### The density of states near the Fermi level, formation energy and volume per atom of crystals that contain hafnium from calculation

Here we turn to 12 crystals that contain hafnium. Their density of states near the Fermi level, formation energy and volume per atom, as listed in the table, come from calculations with PBE performed in Quantum ESPRESSO.

```
crystal           DOS within 0.2 eV of the Fermi level (states/eV per atom)  formation energy (eV/atom)  volume per atom (Å³)
ZrHf (R-3m)                                                           1.528                      0.0590                  22.9
Hf2AgSb3 (P-4m2)                                                      0.483                     -0.3323                  23.1
HfTiSi2 (Pmmm)                                                        0.513                     -0.4629                  16.1
HfGaAu (P-6m2)                                                        0.497                     -0.5175                  18.1
ZrHfSi2 (Pmc2_1)                                                      0.250                     -0.8763                  17.5
Zr3Hf2C5 (R-3m)                                                       0.149                     -0.9454                  12.9
ZrHfC2 (R-3m)                                                         0.147                     -0.9611                  12.8
Hf3P2S3 (P-62m)                                                       0.147                     -1.1437                  19.5
Zr2Hf2N3 (R3m)                                                        0.652                     -1.5001                  13.6
ZrHfNbN3 (Imm2)                                                       0.331                     -1.5059                  11.6
Zr4HfCN4 (R3m)                                                        0.316                     -1.6117                  12.2
HfTiN2 (P-6m2)                                                        0.282                     -1.6275                  10.7
```

Where the formation energy is higher, the volume per atom is usually larger too. A comparison of HfTiSi2 with Hf3P2S3 runs the other way. With -0.4629 eV/atom against -1.1437 eV/atom, the formation energy of HfTiSi2 is higher, while its volume per atom, 16.1 Å³ against 19.5 Å³, is smaller. Taken together, the 4 crystals that contain nitrogen reach a mean volume per atom of 12.0 Å³. For the remaining crystals the mean is 17.9 Å³.